Crystals of four elements: formation energy and volume per atom

We calculated the formation energy and volume per atom of 10 crystals of four elements with PBE+D3(BJ), using VASP 6.6.1. The table collects the results.

| crystal | formation energy (eV/atom) | volume per atom (Å³) |
|---|---|---|
| TiAl2PbO6 (P-3m1) | −2.423 | 11.33 |
| CdBiBrO2 (P2_1/m) | −1.231 | 20.27 |
| Nb2WMoSe8 (Imm2) | −0.724 | 20.45 |
| NbReSe2S2 (R3m) | −0.664 | 18.56 |
| W2Mo2Te3Se5 (P3m1) | −0.419 | 21.37 |
| VInP2Br2 (P-6m2) | −0.390 | 22.80 |
| BiSbSeS2 (R3m) | −0.388 | 25.36 |
| WSnTeS3 (P3m1) | −0.318 | 21.11 |
| TaAgP2Se6 (C2) | −0.171 | 23.18 |
| BiAs3Te4Se2 (R3m) | −0.096 | 26.72 |

- Crystals with a higher formation energy mostly have a larger volume per atom too.
- VInP2Br2 and WSnTeS3 are one counterexample. The formation energy of WSnTeS3 (−0.318 eV/atom) is higher than that of VInP2Br2 (−0.390 eV/atom), but the volume per atom of WSnTeS3 (21.11 Å³) is smaller than that of VInP2Br2 (22.80 Å³).
- The formation energy ranges from −2.423 eV/atom for TiAl2PbO6 up to −0.096 eV/atom for BiAs3Te4Se2.
- If we group by whether the crystals contain selenium, the 6 that do average −0.410 eV/atom in formation energy, and the others −1.091 eV/atom.